# On the effective hole mass, mean nearest-neighbour distance and effective electron mass of sheets that contain oxygen

For 12 sheets that contain oxygen, the effective hole mass, mean nearest-neighbour distance and effective electron mass were calculated with PBE, using VASP 6.6.1. The results are collected in the following table.

```
crystal       hole mass (mₑ)  mean nearest-neighbour distance (Å)  electron mass (mₑ)
LaBiS2O                0.113                                2.528                0.12
La2Bi2Se3SO2           0.147                                2.586                0.13
SnO2                   3.663                                2.123                0.36
CuAuBr2O4              0.840                                1.774                1.37
LaBiSe2O               0.143                                2.616                0.14
La2Bi2SeS3O2           0.156                                2.559                0.12
W2Se3O                 2.655                                2.309                0.81
ZnSn2O3                5.046                                2.109                0.53
LaBiSeSO               0.112                                2.556                0.13
HfO2                   1.635                                2.104                1.49
CrClO                  0.647                                2.107                0.97
SrO                    0.595                                2.485                0.82
```

Where the effective hole mass was larger, the mean nearest-neighbour distance was mostly smaller. This did not hold for SnO2 and CuAuBr2O4. The effective hole mass of SnO2 was larger (3.663 mₑ against 0.840 mₑ), while its mean nearest-neighbour distance was larger (2.123 Å against 1.774 Å).

A further exception was W2Se3O. Its effective hole mass (2.655 mₑ) was larger than that of CrClO (0.647 mₑ), yet its mean nearest-neighbour distance (2.309 Å) was larger than the 2.107 Å found for CrClO. The 5 crystals that contain lanthanum had a mean effective hole mass of 0.134 mₑ, the others one of 2.154 mₑ.